Below are 18 point defects in crystals that contain oxygen with their maximum gap near the Fermi level and change in volume per atom. All values were calculated in VASP at the PBE level.

\begin{tabular}{lrrrr}
\hline
crystal & crystal structure & defect & max. gap near the Fermi level (eV) & change in volume (\%) \\
\hline
Zn2SiSnO6 & R3 & Al-doped, cell of 40 atoms & 2.0 & 0.08 \\
NaLiNb2O6 & R3 & Mg-doped, cell of 40 atoms & 2.9 & -2.01 \\
MgZn2O3 & P6\_3mc & F-doped, cell of 36 atoms & 1.0 & 1.92 \\
Ba2HfTiO6 & Fm-3m & Ga-doped, cell of 40 atoms & 2.5 & -0.97 \\
ZrO2 & Pca2\_1 & 6.25\% F & 3.7 & 0.81 \\
AlGaO3 & R32 & Ce-doped, cell of 40 atoms & 3.2 & 4.81 \\
GaInO3 & R-3 & Cd-doped, cell of 40 atoms & 1.0 & 2.22 \\
LuNbSi2O8 & I-4m2 & In-doped, cell of 48 atoms & 3.1 & 3.33 \\
SrTiO3 & cubic perovskite & Na-doped, cell of 40 atoms & 1.9 & -0.41 \\
MgZnGe2O6 & R3 & Au-doped, cell of 40 atoms & 0.9 & 2.33 \\
Ba2YTaO6 & Fm-3m & Sn-doped, cell of 40 atoms & 3.5 & 0.80 \\
ZrHf3O8 & P-4m2 & 16.7\% Ta & 3.8 & -0.25 \\
HfSn3O8 & P2/m & 12.5\% N & 0.7 & 1.86 \\
SrZrNb2O8 & C2 & 6.25\% As & 1.0 & 13.26 \\
HfO2 & P2\_1/c & 25\% Nb & 2.9 & -0.97 \\
Y2O3 & P-3m1 & 11.1\% N & 2.8 & 0.87 \\
Si3SnO8 & Immm & Ga-doped, cell of 48 atoms & 3.1 & 1.98 \\
ZrSiO4 & I4\_1/a & Nb-doped, cell of 24 atoms & 2.7 & -1.24 \\
\hline
\end{tabular}

In this table the maximum gap near the Fermi level and the change in volume per atom show no clear relation.